The table lists the degree of spin polarisation near the Fermi level and Fermi velocity of 12 crystals that contain iron. All values were calculated with PBEsol in GPAW.

| crystal | degree of spin polarisation (%) | mean Fermi velocity (×10⁵ m/s) |
|---|---|---|
| LiFeSe2 (R-3m) | 97.3 | 1.2 |
| FeAgO2 (R-3m) | 88.7 | 1.2 |
| Fe3Pd (Fm-3m) | 68.9 | 2.5 |
| FeNi (I4_1/amd) | 64.7 | 2.6 |
| MnGa2Fe (P4/mmm) | 64.5 | 2.8 |
| FeCoPt (P3m1) | 64.0 | 2.7 |
| FeCo2Pt (P2/m) | 59.5 | 3.0 |
| Fe2SeO (R-3m) | 41.9 | 2.4 |
| Fe2NCl (C2) | 40.3 | 1.4 |
| FeMo2 (CdI2 type) | 19.7 | 4.7 |
| FePdPt2 (Pmmm) | 4.5 | 3.7 |
| Zn2FeW (P4/mmm) | 3.5 | 4.7 |

In most cases, a higher degree of spin polarisation near the Fermi level goes with a lower Fermi velocity. MnGa2Fe and Fe2NCl go against this tendency. The degree of spin polarisation near the Fermi level of MnGa2Fe is higher, 64.5 % against 40.3 %. Yet its Fermi velocity is higher, 2.8 ×10⁵ m/s against 1.4 ×10⁵ m/s.